### Crystals that contain lead: extinction coefficient at 193 nm and mean nearest-neighbour distance

Collected here are 6 crystals that contain lead together with their extinction coefficient at 193 nm and mean nearest-neighbour distance, as calculated in VASP with r2SCAN+rVV10. The column with the mean atomic mass comes from the formula of each crystal, not from the calculations.

<table>
<tr><th>crystal</th><th>extinction coefficient at 193 nm</th><th>mean atomic mass (u)</th><th>mean nearest-neighbour distance (Å)</th></tr>
<tr><td>PbO2 (rutile)</td><td>0.845</td><td>79.7</td><td>2.17</td></tr>
<tr><td>SiPb5O8 (P-1)</td><td>1.376</td><td>85.1</td><td>1.99</td></tr>
<tr><td>SnPb5O8 (P-1)</td><td>1.402</td><td>91.6</td><td>2.13</td></tr>
<tr><td>GePb5O8 (P-1)</td><td>1.466</td><td>88.3</td><td>2.04</td></tr>
<tr><td>PbO (Pbcm)</td><td>1.544</td><td>111.6</td><td>2.23</td></tr>
<tr><td>PbS (Cmcm)</td><td>1.981</td><td>119.6</td><td>2.68</td></tr>
</table>

The extinction coefficient at 193 nm ranges from 0.845 for PbO2 up to 1.981 for PbS. Crystals with a higher mean atomic mass tend to have a higher extinction coefficient at 193 nm as well. One exception is SnPb5O8, which has a higher mean atomic mass than GePb5O8 (91.6 u against 88.3 u) but a lower extinction coefficient at 193 nm (1.402 against 1.466). In SiPb5O8 1.376, GePb5O8 1.466, SnPb5O8 1.402, the steps down the group do not move the extinction coefficient at 193 nm consistently one way.